### Band gap and electron affinity of films with (100) faces

Below are band gap and electron affinity of 9 films with (100) faces. We calculated them with SIESTA 5.4.2 at the PBE level.

<table>
<tr><th>crystal</th><th>crystal structure</th><th>film</th><th>band gap (eV)</th><th>electron affinity (eV)</th></tr>
<tr><td>La2Si3N4O3(100)</td><td>P-42_1m</td><td>11.7 Å</td><td>2.0</td><td>1.90</td></tr>
<tr><td>Sc5InN6(100)</td><td>C2/m</td><td>14.4 Å</td><td>0.2</td><td>2.90</td></tr>
<tr><td>HfO2(100)</td><td>P4_2/mnm</td><td>4.9 Å</td><td>4.4</td><td>3.14</td></tr>
<tr><td>SiGe(100)</td><td>Pmna</td><td>6.0 Å, H-capped</td><td>1.5</td><td>3.24</td></tr>
<tr><td>ZrO2(100)</td><td>P4_2/mnm</td><td>12.3 Å</td><td>3.6</td><td>3.68</td></tr>
<tr><td>LiAg3Cl4(100)</td><td>C2/m</td><td>6.4 Å</td><td>2.2</td><td>3.69</td></tr>
<tr><td>Cd4HgTe5(100)</td><td>Imm2</td><td>9.4 Å</td><td>1.4</td><td>3.81</td></tr>
<tr><td>Zr2SiSnO8(100)</td><td>I-4m2</td><td>3.4 Å</td><td>2.3</td><td>4.21</td></tr>
<tr><td>GeO2(100)</td><td>P4_12_12</td><td>7.5 Å</td><td>2.1</td><td>5.14</td></tr>
</table>

Of all entries, GeO2(100) has the largest electron affinity, 5.14 eV. La2Si3N4O3(100) has the smallest one, 1.90 eV. Knowing the band gap tells little about the electron affinity here.